# Computed minimum direct gaps for a set of crystals that contain silicon

For 11 crystals that contain silicon, the minimum direct gaps were calculated with HSE06@PBE, using GPAW 26.7.0. The table collects the results. The structures used here come from an earlier relaxation with r2SCAN. The column of mean atomic masses is derived from the formulas rather than computed.

```
crystal	structure	minimum direct gap (eV)	mean atomic mass (u)
ZnSiAs2	I-42d	1.769	60.83
Ca3SiSe	Imma	1.032	45.46
Si3Sn3N8	Pm	2.857	39.46
SiGe5N8	I-4	3.855	35.95
GeSiC2	P-4m2	2.339	31.18
Si5SnC6	P3m1	3.563	27.60
Si2GeC3	P6_3mc	4.119	27.47
SiGeO4	P321	5.916	27.45
SiGeO4	P-6m2	6.233	27.45
Si7SnC8	Cm	2.621	25.71
MgSiN2	R-3m	6.729	20.10
```

MgSiN2 has the largest minimum direct gap in the table, 6.729 eV, and Ca3SiSe has the smallest, at 1.032 eV. There is a tendency for the mean atomic mass to be lower in crystals whose minimum direct gap is larger. Compare SiGe5N8 with Si7SnC8: a larger minimum direct gap for SiGe5N8 (3.855 eV against 2.621 eV) comes with a higher mean atomic mass (35.95 u against 25.71 u). Si3Sn3N8 and GeSiC2 also break the trend. The minimum direct gap of Si3Sn3N8 is larger (2.857 eV vs. 2.339 eV), but its mean atomic mass is higher (39.46 u vs. 31.18 u).